For 8 crystals of space group Cm that contain oxygen, the table gives the minimum direct gaps as we calculate them with GLLB-SC, using GPAW 26.7.0. The crystal structures come from an earlier relaxation with rev-vdW-DF2. The formula alone gives the mean atomic mass, so this column is not a calculated result.

| crystal | minimum direct gap (eV) | mean atomic mass (u) |
|---|---|---|
| MgGeSn2O4 | 3.60 | 50 |
| GePb7O8 | 2.38 | 103 |
| GeSn3O4 | 2.92 | 62 |
| Sn3PbO4 | 2.67 | 78 |
| MgZn2SnO4 | 3.12 | 42 |
| ZnGeSn2O4 | 2.98 | 55 |
| CdGeSn2O4 | 2.37 | 61 |
| Mg3GeO4 | 4.38 | 26 |

Sorting the rows by minimum direct gap shows that the mean atomic mass mostly drops along the way, so a larger minimum direct gap tends to mean a lower mean atomic mass. The tendency does not hold for Sn3PbO4 and CdGeSn2O4. Although Sn3PbO4 has the larger minimum direct gap of the two, 2.67 eV against 2.37 eV, its mean atomic mass of 78 u is higher than the 61 u of CdGeSn2O4.